Below are 6 crystals of space group P6/mmm that contain carbon with their density and formation energy, all computed with PBE using VASP.

```
crystal  density (g/cm³)  formation energy (eV/atom)
LiZnC12              1.9                     −0.0495
MgC6                 1.3                      0.0566
PbC6                 3.8                      0.0918
YZn3C2               6.5                      0.6248
LaZn3C2              7.1                      0.6389
ScZn3C2              5.9                      0.6884
```

The highest formation energy belongs to ScZn3C2, at 0.6884 eV/atom, and the lowest formation energy to LiZnC12, at −0.0495 eV/atom. A higher formation energy generally goes with a higher density here, though not in every case. An exception: MgC6 has a higher formation energy than LiZnC12 (0.0566 eV/atom against −0.0495 eV/atom), yet its density is lower (1.3 g/cm³ against 1.9 g/cm³).